Young's modulus, elastic constant C11 and Poisson's ratio of crystals of space group R3m that contain sulfur

Using SIESTA with LDA, we computed the Young's modulus, elastic constant C11 and Poisson's ratio of 10 crystals of space group R3m that contain sulfur. The table summarizes the results.

```
crystal	Young's modulus (GPa)	C11 (GPa)	Poisson's ratio
WSeS	119	237.7	0.199
MoTeS	105	190.1	0.236
GeSb2Te2S2	72	95.2	0.252
TaS2	98	218.0	0.254
ReSeS	86	157.9	0.258
NbS2	83	193.9	0.278
In4TeSe2S	42	68.5	0.292
Zn5Hg2TeS6	59	102.5	0.365
Cd5Se4S	44	88.8	0.382
MgHgS2	42	93.1	0.392
```

Of all entries, MgHgS2 has the highest Poisson's ratio, at 0.392, and WSeS the lowest, at 0.199. On the whole, entries whose Young's modulus is higher show a lower Poisson's ratio. Compare ReSeS and GeSb2Te2S2: ReSeS has the higher Young's modulus, 86 GPa against 72 GPa, yet its Poisson's ratio of 0.258 is higher than the 0.252 found for GeSb2Te2S2.

As with all such calculations, it remains open whether all of these crystals can be made. Several exist only on paper.